Computed formation energy and density of states near the Fermi level in crystals of space group Amm2

Each of the 9 crystals of space group Amm2 below was calculated with PBE in VASP, and the table gives the resulting formation energy and density of states near the Fermi level.

| crystal | formation energy (eV/atom) | DOS within 0.2 eV of the Fermi level (states/eV per atom) |
|---|---|---|
| Al3B5C | 0.123 | 0.17 |
| Ga2FeAg | 0.097 | 0.58 |
| Mn3Ru3Ge2 | −0.025 | 0.92 |
| NiIrGe | −0.137 | 0.69 |
| K2Ta2P3Cl3 | −0.518 | 0.33 |
| Ni4Pt2Si3 | −0.568 | 0.24 |
| Pd2Pt4Si3 | −0.631 | 0.23 |
| Zn3CuO4 | −1.145 | 0.39 |
| VMoO5 | −2.071 | 0.35 |

There is no clear connection here between the density of states near the Fermi level and the formation energy. No crystal here has a formation energy above that of Al3B5C, which is 0.123 eV/atom, and none has one below that of VMoO5, which is −2.071 eV/atom.